**Calculated maximum atomic spin moments for crystals that contain oxygen**

This table covers maximum atomic spin moments for 11 crystals that contain oxygen. The numbers come from calculations. They were run in FLEUR with WC. The structures came from an earlier relaxation. That relaxation used r2SCAN. The mean atomic mass comes straight from the chemical formula. It is not part of the calculations.

| crystal | structure | max. spin moment of an atom (μB) | mean atomic mass (u) |
|---|---|---|---|
| MnO2 | Fd-3m | 2.7 | 28.98 |
| BaMnO3 | P6_3/mmc | 2.6 | 48.05 |
| SrMnO3 | P6_3/mmc | 2.5 | 38.11 |
| Ba2MnCoO6 | P-3m1 | 2.2 | 48.45 |
| V2AlO4 | spinel | 1.7 | 27.55 |
| NiO | CsCl type | 1.4 | 37.35 |
| SrRuO3 | cubic perovskite | 1.0 | 47.34 |
| VO2 | rutile | 0.9 | 27.65 |
| TiVO4 | P2_1/c | 0.8 | 27.13 |
| BaCoO3 | P6_3/mmc | 0.8 | 48.85 |
| Ba2TiRuO6 | P4/mmm | 0.5 | 51.96 |

There is no clear trend between the maximum atomic spin moment and the mean atomic mass. High and low values are mixed. Split the table into two groups. The 4 crystals that contain manganese have a mean maximum atomic spin moment of 2.5 μB. The rest average 1.0 μB.